Calculated mean nearest-neighbour distance and lattice thermal conductivity at 300 K of crystals with the spinel structure

For 13 crystals with the spinel structure, the mean nearest-neighbour distance and lattice thermal conductivity at 300 K were calculated with PET-MAD-S 1.6, using UPET. The table collects the results.

```
crystal   mean nearest-neighbour distance (Å)  lattice thermal conductivity at 300 K (W/(m K))
Mg2SiO4                                1.7779                                               30
Mg2GeO4                                1.8628                                               32
MgAl2O4                                1.9191                                               33
MgGa2O4                                1.9783                                               21
MgRh2O4                                2.0135                                               52
MgIn2O4                                2.0722                                               25
In2CdO4                                2.1873                                               13
CaIn2O4                                2.2011                                               14
MgAl2S4                                2.4208                                               10
ZnIn2S4                                2.4443                                                6
MgIn2S4                                2.5145                                                6
MgAl2Se4                               2.5493                                                7
In2CdS4                                2.5638                                                4
```

In general, the lattice thermal conductivity at 300 K is lower where the mean nearest-neighbour distance is larger, though not in every case. Compare MgRh2O4 with Mg2SiO4: a larger mean nearest-neighbour distance for MgRh2O4 (2.0135 Å against 1.7779 Å) comes with a higher lattice thermal conductivity at 300 K (52 W/(m K) against 30 W/(m K)).